Listed below are the maximum gap near the Fermi level, distance to the site's neighbours and substitution energy of 17 point defects in crystals that contain aluminium, as calculated using r2SCAN and the VASP code.

```
crystal,crystal structure,defect,max. gap near the Fermi level (eV),mean distance to neighbours (Å),substitution energy (eV)
Al2Ga3As2P3,Cm,"Ge-doped, cell of 30 atoms",1.5,2.446,2.4
SrAlSnH,P3m1,"Si-doped, cell of 36 atoms",0.9,2.500,0.2
K2NaAlF6,Fm-3m,"Ag-doped, cell of 40 atoms",4.5,2.305,4.5
GaAlAs2,P-4m2,"Cd-doped, cell of 32 atoms",1.3,2.592,1.7
Al2GaIn3N6,P3m1,"Zn-doped, cell of 36 atoms",0.8,2.018,0.7
AlGa2InAs4,Pm,"Hg-doped, cell of 32 atoms",0.5,2.620,1.7
La2YAlO6,R-3,"Lu-doped, cell of 40 atoms",4.8,2.188,-0.2
Al2GaSb3,I-4m2,"Se-doped, cell of 30 atoms",0.9,2.607,0.1
GaAlN2,P3m1,"Si-doped, cell of 48 atoms",2.8,1.799,3.1
LiZrAlPd,F-43m,"Ta-doped, cell of 32 atoms",1.0,2.685,1.8
AlN,rock salt,"B-doped, cell of 32 atoms",3.7,1.916,3.6
Al2Hg3S6,R3,"Mg-doped, cell of 33 atoms",1.5,2.471,0.7
InAlN2,P3m1,"Cd-doped, cell of 36 atoms",1.4,2.265,4.8
Al2InN3,P3m1,"Cd-doped, cell of 36 atoms",0.9,2.241,5.3
Al5InSb6,Pm,"Ge-doped, cell of 24 atoms",1.3,2.497,1.1
YSc2AlN4,Cm,"C-doped, cell of 32 atoms",0.6,2.270,4.3
AlCuO2,R-3m,"Zn-doped, cell of 28 atoms",1.2,1.993,0.8
```

The distance to the site's neighbours and the substitution energy appear to be unrelated in this table. All defects are neutral, and their energies refer to the exchange of atoms with the pure elements.